We calculated minimum direct gaps for 11 crystals that contain oxygen with DD-RSH-CAM in VASP 6.6.1, and the results are collected in the table below. The crystal structures had been relaxed beforehand with r2SCAN. Unlike the other columns, mean atomic mass follows from the chemical formula alone.

| crystal | minimum direct gap (eV) | mean atomic mass (u) |
|---|---|---|
| SiGe3O8 (Pmmm) | 6.267 | 31.2 |
| ZrO2 (Pbcn) | 7.012 | 41.1 |
| Ca3HfSnO7 (I4mm) | 6.471 | 44.1 |
| ZrSnO4 (Cmmm) | 5.034 | 45.7 |
| YCuO2 (P6_3/mmc) | 5.167 | 46.1 |
| BaHfAs2O8 (P-3m1) | 7.978 | 49.5 |
| Ba2SiO4 (I4/mmm) | 6.084 | 52.4 |
| Ba3As2O8 (R-3m) | 8.549 | 53.1 |
| MgHgO2 (R-3m) | 4.573 | 64.2 |
| HfO2 (P2_1/c) | 6.849 | 70.2 |
| HfO2 (Pca2_1) | 7.296 | 70.2 |

We could not find any clear link between mean atomic mass and minimum direct gap in these results. Averaged over the 3 crystals that contain barium, the minimum direct gap is 7.537 eV. The others average 6.084 eV.